## Table of minimum optical phonon frequency, minimum direct gap and density, crystals that contain potassium

Scope: 6 crystals that contain potassium. Quantities: minimum optical phonon frequency, minimum direct gap and density. All were calculated with r2SCAN+D3(BJ)-ATM in the unnamed plane-wave code.

```
crystal	min. optical phonon at Γ (cm⁻¹)	minimum direct gap (eV)	density (g/cm³)
K2Al2Sb2O7 (P-3m1)	49.0	4.0	3.688
K5CuSb2 (R-3m)	38.9	1.5	2.995
KNbO3 (R3m)	187.6	3.6	4.631
KLiNb2O6 (R3m)	-66.8	3.0	4.301
K2TaNbO6 (Fm-3m)	-127.7	2.3	5.872
CsKNb2O6 (R3m)	145.2	3.2	5.391
```

The density of K2TaNbO6 is the highest in the set (5.872 g/cm³). The density of K5CuSb2 is the lowest (2.995 g/cm³). There is no clear trend between the minimum optical phonon frequency and the density here. A negative entry in this table marks an imaginary frequency. Such a mode means the structure is unstable as given. These calculations do not show whether all of these crystals can be made. Some exist only on paper.